## Mean nearest-neighbour distance and surface energy of films that contain copper

The table lists mean nearest-neighbour distance and surface energy for 10 films that contain copper. All values were calculated with EAM in LAMMPS.

```
crystal,crystal structure,film,mean nearest-neighbour distance (Å),surface energy (J/m²)
AlCu3(010),P2_1/m,6.7 Å,2.523,1.5
CoCuAg2(100),Ama2,6.5 Å,2.607,1.1
Zr2Cu(001),I4/mmm,22.1 Å,2.806,1.3
CuAu(110),P4/mmm,8.1 Å,2.625,1.4
Co2Cu2Ag(001),C2/m,4.3 Å,2.475,2.1
Cu5W(10-10),P6_322,11.6 Å,2.488,2.0
NiCu(11-20),R-3m,7.5 Å,2.487,2.8
TiCu(100),P4/nmm,10.9 Å,2.603,1.7
Al2Cu(100),I4/mcm,9.0 Å,2.504,1.3
NiCu2(001),Immm,11.2 Å,2.505,2.5
```

The surface energy and the mean nearest-neighbour distance tend to move in opposite directions. TiCu(100) and Al2Cu(100) go against the tendency. The surface energy is higher for TiCu(100), at 1.7 J/m² against 1.3 J/m². Its mean nearest-neighbour distance is still larger, at 2.603 Å against 2.504 Å. The mean nearest-neighbour distance ranges from 2.475 Å for Co2Cu2Ag(001) to 2.806 Å for Zr2Cu(001).